# Effective electron mass and mean nearest-neighbour distance in crystals that contain aluminium

This table reports calculated effective electron mass and mean nearest-neighbour distance for 17 crystals that contain aluminium. The calculations used PBEsol in SIESTA.

| crystal | structure | electron mass (mₑ) | mean nearest-neighbour distance (Å) |
|---|---|---|---|
| AlFeAs2O6 | R3m | 2.91 | 1.88 |
| ScAl4Ga2InP8 | Pm | 0.59 | 2.39 |
| Sc2AlIn2N5 | C2/m | 0.49 | 2.18 |
| Sr2TaAlS6 | C2/m | 0.40 | 2.50 |
| Al4InP5 | R3m | 0.34 | 2.39 |
| AlGaO3 | C2/m | 0.31 | 1.85 |
| AlAgO2 | R-3m | 0.30 | 2.08 |
| YScAlN3 | C2/c | 0.29 | 2.14 |
| YAl2BiO6 | I-42m | 0.29 | 1.99 |
| AlGa2InO6 | R3 | 0.25 | 1.95 |
| AlIn3O6 | Cm | 0.22 | 1.98 |
| AlGaIn2O6 | R3 | 0.22 | 1.97 |
| ZnAl4CdSe8 | C2 | 0.18 | 2.44 |
| InAlN2 | P3m1 | 0.15 | 1.96 |
| ScAlIn2N4 | I-4m2 | 0.14 | 2.15 |
| AlGa3InP5 | R3m | 0.12 | 2.39 |
| Al2SbAs | P3m1 | 0.10 | 2.53 |

With 2.91 mₑ, AlFeAs2O6 shows the largest effective electron mass of the crystals listed, whereas Al2SbAs shows the smallest effective electron mass, 0.10 mₑ. In this set, effective electron mass and mean nearest-neighbour distance do not appear to be related in any clear way.

Whether each of these crystals can actually be made is not shown by such calculations. Some are known only on paper.